# Table of mean nearest-neighbour distance and minimum optical phonon frequency for crystals that contain selenium

For 20 crystals that contain selenium, we calculated the mean nearest-neighbour distance and minimum optical phonon frequency with MACE-MPA-0, using MACE. The results are collected in the table below.

```
crystal              mean nearest-neighbour distance (Å)  min. optical phonon at Γ (cm⁻¹)
GaTlTeSe (C2)                                       2.72                             15.9
KTi2BiSe6 (P4/mmm)                                  2.70                            -67.0
CuGe4Te2Se3 (I4mm)                                  2.65                            -97.5
ZnHg3Se2S2 (P3m1)                                   2.56                             19.2
YPbPSe (P4/mmm)                                     2.96                             45.1
Co3Se4 (Fd-3m)                                      2.32                             91.6
RbMg2AsSe (I-4m2)                                   2.69                             39.8
TlBiSeO (C2/m)                                      2.67                           -153.3
Mg2SeS (R3m)                                        2.51                             69.6
CdPb6Se7 (R-3m)                                     3.06                             21.4
MgHgTeSe (P3m1)                                     2.69                             36.0
ZnCdTeSe (P3m1)                                     2.60                             41.1
HfZnCu2Se4 (I-4)                                    2.47                             44.4
CuAgGeSe3 (Cm)                                      2.44                             40.2
SrAl2B2Se7 (R32)                                    2.13                            -73.4
CaFe2Se4 (spinel)                                   2.51                             60.6
Ti2GaCuSe6 (R3)                                     2.50                             28.1
Mg2Sn2SeS3 (Pm)                                     2.73                             43.9
CaCu2PbSe4 (P4/mmm)                                 2.64                             29.4
CaLi4Se2I2 (P4/mmm)                                 2.68                             36.8
```

For these crystals, knowing the mean nearest-neighbour distance tells you little about the minimum optical phonon frequency. With 2.69 Å and 2.67 Å, RbMg2AsSe and TlBiSeO are nearly equal in mean nearest-neighbour distance, yet the minimum optical phonon frequency is 39.8 cm⁻¹ for RbMg2AsSe and -153.3 cm⁻¹ for TlBiSeO. The largest mean nearest-neighbour distance belongs to CdPb6Se7, at 3.06 Å. The smallest belongs to SrAl2B2Se7, at 2.13 Å.

Newcomers sometimes read a negative entry in the phonon frequency table as an error. It is not. A negative value stands for an imaginary frequency, and that tells us the structure is not stable as given. Not every crystal here is known to be makeable. Calculations of this kind cannot show that, and some of these crystals exist only on paper.